Results for crystals that contain niobium: density, volume per atom and density of states near the Fermi level

The table lists the density, volume per atom and density of states near the Fermi level of 7 crystals that contain niobium, calculated with vdW-DF-cx in VASP 6.6.1.

| crystal | structure | density (g/cm³) | volume per atom (Å³) | DOS within 0.2 eV of the Fermi level (states/eV per atom) |
|---|---|---|---|---|
| Nb2Pd | P4/nmm | 9.7 | 16.64 | 0.8 |
| TaNb2Ru3 | P4/mmm | 11.9 | 15.59 | 1.0 |
| LaNbO3 | cubic perovskite | 6.9 | 13.37 | 0.5 |
| NbO2 | R3m | 5.5 | 12.66 | 0.8 |
| Zr2Nb2CN3 | R-3m | 7.7 | 11.44 | 0.4 |
| NbN | P-62m | 7.8 | 11.31 | 0.1 |
| NbN | WC type | 8.3 | 10.71 | 0.1 |

Crystals with a higher density of states near the Fermi level mostly have a larger volume per atom as well. Compare TaNb2Ru3 and Nb2Pd: the density of states near the Fermi level of TaNb2Ru3 is higher (1.0 states/eV per atom against 0.8 states/eV per atom), while its volume per atom of 15.59 Å³ is smaller than the 16.64 Å³ of Nb2Pd. Among the 3 crystals that contain nitrogen, the density of states near the Fermi level averages 0.2 states/eV per atom. The other crystals average 0.8 states/eV per atom.